## Results for crystals of space group Pmmm that contain carbon: lattice parameter b and volume per atom

For 10 crystals of space group Pmmm that contain carbon, the lattice parameter b and volume per atom were calculated with r2SCAN using GPAW 26.7.0. The results are tabulated below.

| crystal | b (Å) | volume per atom (Å³) |
|---|---|---|
| HfTi3C2N2 | 4.35 | 10.484 |
| Ta3VC4 | 4.41 | 10.683 |
| Ta3WC4 | 4.44 | 10.915 |
| Ta3NbC4 | 4.47 | 11.146 |
| TaNb3C4 | 4.47 | 11.196 |
| HfTi3C4 | 4.83 | 11.345 |
| ZrTa3C4 | 4.51 | 11.528 |
| ZrNb3C4 | 4.53 | 11.627 |
| Zr2CN | 4.64 | 12.554 |
| ZrHf3C4 | 4.66 | 12.675 |

Across the table, the volume per atom ranged from 10.484 Å³ for HfTi3C2N2 to 12.675 Å³ for ZrHf3C4. The lattice parameter b mostly rose with the volume per atom across the table. Against this, ZrNb3C4 had a larger volume per atom than HfTi3C4 (11.627 Å³ and 11.345 Å³), while its lattice parameter b was smaller (4.53 Å and 4.83 Å). The 4 crystals that contain zirconium had a mean volume per atom of 12.096 Å³. The others had a mean of 10.962 Å³.